The table collects CHGNet 0.3.0 results from the chgnet package for the volume per atom, elastic constant C12 and shear modulus of 12 crystals of two elements.

```
crystal               volume per atom (Å³)  C12 (GPa)  shear modulus (GPa)
Rb2Te (antifluorite)                  53.1          6                 3.14
Rb2Se (antifluorite)                  44.4         12                 7.30
Na3As (P6_3/mmc)                      25.6         20                 5.55
PbTe (rock salt)                      35.5         32                 4.50
TmMg3 (Cu3Au type)                    24.8         35                12.30
CaZn5 (P6/mmm)                        17.9         44                17.20
LuMg (CsCl type)                      26.0         54                 8.23
Al2Au (antifluorite)                  18.5        102                 4.81
ZnO (rock salt)                       10.2        139                41.40
HgO (rock salt)                       15.1        140                 6.43
OsSi (P2_13)                          13.5        178                22.85
GaPt3 (Cu3Au type)                    15.4        199                14.35
```

The volume per atom mostly decreases as the shear modulus increases: a higher shear modulus usually comes with a smaller volume per atom. Rb2Se departs from this trend: its shear modulus is higher than that of Al2Au (7.30 GPa against 4.81 GPa), yet its volume per atom is larger (44.4 Å³ against 18.5 Å³). ZnO has the highest shear modulus in the table (41.40 GPa), and Rb2Te has the lowest shear modulus (3.14 GPa).